This brief covers 12 crystals of four elements. For each, it gives density and volume per atom. The values come from SevenNet-0 calculations run in SevenNet.

| crystal | density (g/cm³) | volume per atom (Å³) |
|---|---|---|
| La2Pd4As3P (Amm2) | 8.2 | 19.50 |
| Ba3TaSn2O9 (P4/mmm) | 7.3 | 14.82 |
| GaIn2Sb2As (P3m1) | 5.3 | 32.05 |
| Rb4BrClF2 (P4/m) | 3.4 | 30.64 |
| CaHf2PbO6 (P4/mmm) | 8.3 | 14.05 |
| ZrSi2GeO8 (I-4m2) | 4.6 | 10.54 |
| Al2GaBP4 (P3m1) | 2.9 | 18.32 |
| SrZrAl2O6 (Imm2) | 5.2 | 10.60 |
| Sr2TiCrO6 (P4/mmm) | 5.2 | 11.96 |
| Al2Ga2SiO8 (C2/m) | 4.4 | 10.22 |
| Ca2ZrRuO6 (P4/mmm) | 4.6 | 13.37 |
| Nb2GaInO8 (P2) | 5.8 | 11.86 |

In this set, the density does not follow the volume per atom in any clear way. The density is the ratio of mean atomic mass to volume per atom. Taking mass in u and volume in Å³, the result times 1.6605 is in g/cm³. A mean density of 4.2 g/cm³ holds for the 3 crystals that contain aluminium. The remaining ones average 5.9 g/cm³. These are calculated crystals. Some have not been made and exist only on paper. The calculations do not show which can be.